# Exercise on crystals that contain yttrium: elastic constant C13, elastic constant C11 and density

We start from 6 crystals that contain yttrium. For each of them the table gives the elastic constant C13, elastic constant C11 and density, calculated at the PBEsol level with VASP 6.6.1.

\begin{tabular}{lrrrr}
\hline
crystal & structure & C13 (GPa) & C11 (GPa) & density (g/cm³) \\
\hline
YBiO3 & P-3m1 & 102.23 & 213.2 & 8.063 \\
YScIn2N4 & I-4m2 & 132.32 & 284.9 & 6.839 \\
YZrN2 & R-3m & 125.52 & 422.4 & 6.724 \\
Y2ScAlN4 & R-3m & 96.34 & 347.4 & 5.285 \\
Y2Sc5GaN8 & P4/mmm & 115.02 & 364.5 & 5.113 \\
Y2Sc3N5 & I4/mmm & 91.92 & 376.7 & 5.070 \\
\hline
\end{tabular}

In most cases, the crystal with the higher elastic constant C11 has the lower density. The tendency does not hold for YZrN2 and Y2Sc5GaN8. The elastic constant C11 of YZrN2 is higher, 422.4 GPa against 364.5 GPa, but its density, 6.724 g/cm³, is higher than that of Y2Sc5GaN8, 5.113 g/cm³. The density ranges from 5.070 g/cm³ for Y2Sc3N5 to 8.063 g/cm³ for YBiO3.